**Crystals that contain nitrogen: estimated Vickers hardness and Debye temperature**

Here are 13 crystals that contain nitrogen. For each I give the estimated Vickers hardness and Debye temperature as I calculated them at the PET-MAD-S 1.6 level with UPET.

\begin{tabular}{lrr}
\hline
crystal & estimated Vickers hardness (GPa) & elastic Debye temperature (K) \\
\hline
SiGe5N8 (R-3m) & 27.4 & 835.23 \\
AlGaB2N4 (P3m1) & 21.2 & 931.05 \\
AlGa4N5 (R3m) & 17.3 & 670.62 \\
Ga6AsN5 (P31m) & 13.4 & 540.99 \\
Al3Ga3PN5 (P3m1) & 12.8 & 629.62 \\
Ga3In2N5 (R3m) & 11.7 & 488.48 \\
Ge3Sn3N8 (C2) & 10.5 & 470.21 \\
Al2Ga2P3N (Pm) & 9.4 & 531.11 \\
Al2Ga2P3N (Cm) & 9.4 & 530.66 \\
AlGa4P4N (Cm) & 8.7 & 474.19 \\
Ga6As3P2N (Cm) & 7.3 & 379.57 \\
SiSn2N4 (P2\_1/m) & 7.1 & 412.05 \\
GaInAsN (Pm) & 6.0 & 320.69 \\
\hline
\end{tabular}

- As far as I can see, Debye temperature and estimated Vickers hardness tend to rise together here.
- I'd point out Al2Ga2P3N (Pm) and Ga3In2N5 as a counterexample. Al2Ga2P3N (Pm) has a Debye temperature of 531.11 K and Ga3In2N5 one of 488.48 K, while their estimated Vickers hardnesses are 9.4 GPa and 11.7 GPa, so the estimated Vickers hardness of Al2Ga2P3N (Pm) is lower.
- If I take only the 3 crystals that contain arsenic, the Debye temperature averages 413.75 K. The others average 597.32 K.
- The Debye temperature ranges from 320.69 K for GaInAsN up to 931.05 K for AlGaB2N4.

One caveat: calculations of this sort cannot confirm that every crystal here can be made, and some are only known on paper.